Listed below are the calculated density of states near the Fermi level, mean nearest-neighbour distance and density of 21 crystals of space group P-6m2. The calculations were done with PBEsol in VASP. The mean atomic mass in the table is not a result of the calculations. It follows directly from the chemical formula.

```
crystal    DOS within 0.2 eV of the Fermi level (states/eV per atom)  mean nearest-neighbour distance (Å)  density (g/cm³)  mean atomic mass (u)
Li2NF                                                            0.1                                1.860             2.22                 11.72
Be3Ga                                                            0.2                                2.298             3.65                 24.19
Mg7Al                                                            0.4                                3.088             1.90                 24.64
Sc2AlP3                                                          0.2                                2.600             3.26                 34.97
Ga2CuSiN4                                                        0.2                                1.890             5.79                 35.89
Zr2TiNbN4                                                        0.4                                2.188             7.28                 47.41
MgNi4Si                                                          0.6                                2.331             7.05                 47.86
Mg4CuAs3                                                         0.2                                2.643             3.80                 48.19
V2PSe                                                            0.7                                2.401             6.32                 52.96
V2SeS                                                            0.9                                2.387             6.37                 53.23
Cr2WN3                                                           0.7                                2.054            10.49                 54.98
FeCo2Ni                                                          1.2                                2.450             9.15                 58.10
ScNi2Se3F                                                        0.6                                2.359             6.54                 59.75
Nb2WCN2                                                          0.3                                2.183            10.67                 68.28
ZnCdAsCl                                                         0.2                                2.633             4.93                 72.04
Zr4AlCd                                                          0.9                                2.811             6.74                 84.05
Ga6AgIr                                                          0.4                                2.587             8.71                 89.80
HfW4C5                                                           0.4                                2.191            15.11                 97.39
HfPd4Ge                                                          0.6                                2.614            12.03                112.80
BaLa2Zr                                                          1.5                                3.389             6.32                126.59
TaPbSe2                                                          0.4                                2.691             9.55                136.52
```

In most cases, a higher mean atomic mass goes together with a higher density. BaLa2Zr is an exception to this trend: its mean atomic mass is higher than that of Cr2WN3 (126.59 u against 54.98 u), yet its density is lower (6.32 g/cm³ against 10.49 g/cm³). The atoms of BaLa2Zr are heavier on average, yet it is less dense than Cr2WN3. They occupy more space (33.280 Å³ against 8.701 Å³ per atom), and density is mean atomic mass over volume per atom.